**Calculated isotopically pure lattice thermal conductivity at 300 K, elastic constant C44, transverse speed of sound and shear modulus of crystals that contain magnesium**

For 6 crystals that contain magnesium, the isotopically pure lattice thermal conductivity at 300 K, elastic constant C44, transverse speed of sound and shear modulus given below were obtained from PBEsol calculations carried out in Quantum ESPRESSO.

| crystal | structure | lattice thermal conductivity at 300 K, single isotopes (W/(m K)) | C44 (GPa) | transverse speed of sound (km/s) | shear modulus (GPa) |
|---|---|---|---|---|---|
| MgAl2O4 | spinel | 34.03 | 141.88 | 5.3 | 98.34 |
| Mg3ZnO4 | P4/mmm | 19.42 | 126.03 | 5.0 | 109.12 |
| Mg2ZnO3 | I4/mmm | 18.43 | 121.00 | 4.7 | 104.54 |
| MgZnO2 | R3m | 44.30 | 35.64 | 3.1 | 41.97 |
| K2MgF4 | I4/mmm | 3.15 | 20.01 | 3.1 | 27.53 |
| Mg3ZnSe4 | P-43m | 12.99 | 24.48 | 2.1 | 17.13 |

Transverse speed of sound and shear modulus are positively correlated in this set: crystals whose transverse speed of sound is higher mostly have a higher shear modulus. This does not apply to every pair. MgAl2O4 has a higher transverse speed of sound than Mg3ZnO4 (5.3 km/s and 5.0 km/s) and nevertheless a lower shear modulus (98.34 GPa and 109.12 GPa). The shear modulus ranges from 17.13 GPa for Mg3ZnSe4 to 109.12 GPa for Mg3ZnO4.